Calculated outward shift of the neighbours and maximum shift of a host atom of point defects in crystals that contain indium

The table lists the outward shift of the neighbours and maximum shift of a host atom of 12 point defects in crystals that contain indium, calculated with SevenNet-l3i5+D3(BJ) in SevenNet.

```
crystal      crystal structure                                      defect  mean outward shift of neighbours (Å)  max. shift of a host atom (Å)
GaInSe2                    R3m         In-on-Ga antisite, cell of 28 atoms                                   0.1                          0.172
MgGaInO4                   R3m                Mg vacancy, cell of 27 atoms                                   0.1                          0.135
Sc2AlInN4                 R-3m                Sc vacancy, cell of 31 atoms                                   0.1                          0.168
Y3Sc4InN8                 Pmmm   Y vacancy (site 2 of 3), cell of 31 atoms                                   0.1                          0.112
Ga2In2Se3S                P3m1          Se-on-S antisite, cell of 32 atoms                                   0.1                          0.059
Al2Ga3InN6                P3m1   N vacancy (site 4 of 6), cell of 35 atoms                                  -0.1                          0.464
AlIn3P4                  P-43m                Al vacancy, cell of 31 atoms                                  -0.1                          0.131
GaIn3TeSe3                P3m1  Se vacancy (site 3 of 3), cell of 31 atoms                                  -0.2                          0.189
Ga5InP6                     Cm   P vacancy (site 5 of 6), cell of 23 atoms                                  -0.2                          0.479
Ga3InSe4                  P3m1  Se vacancy (site 4 of 4), cell of 31 atoms                                  -0.3                          0.291
AlInSbAs                   R3m                In vacancy, cell of 27 atoms                                  -0.4                          0.382
Ga4In2SbAs5               P3m1  As vacancy (site 1 of 5), cell of 35 atoms                                  -0.4                          1.157
```

- The maximum shift of a host atom mostly runs against the outward shift of the neighbours. A crystal whose outward shift of the neighbours is larger usually has a smaller maximum shift of a host atom.
- Compare the In-on-Ga antisite in GaInSe2 and the Al vacancy in AlIn3P4: the outward shift of the neighbours of the In-on-Ga antisite in GaInSe2 is larger (0.1 Å against -0.1 Å), while its maximum shift of a host atom of 0.172 Å is larger than the 0.131 Å of the Al vacancy in AlIn3P4.
- The N vacancy in Al2Ga3InN6 and the Se vacancy in GaIn3TeSe3 also go against the trend: the N vacancy in Al2Ga3InN6 has the larger outward shift of the neighbours (-0.1 Å against -0.2 Å), yet its maximum shift of a host atom is larger than that of the Se vacancy in GaIn3TeSe3 (0.464 Å against 0.189 Å).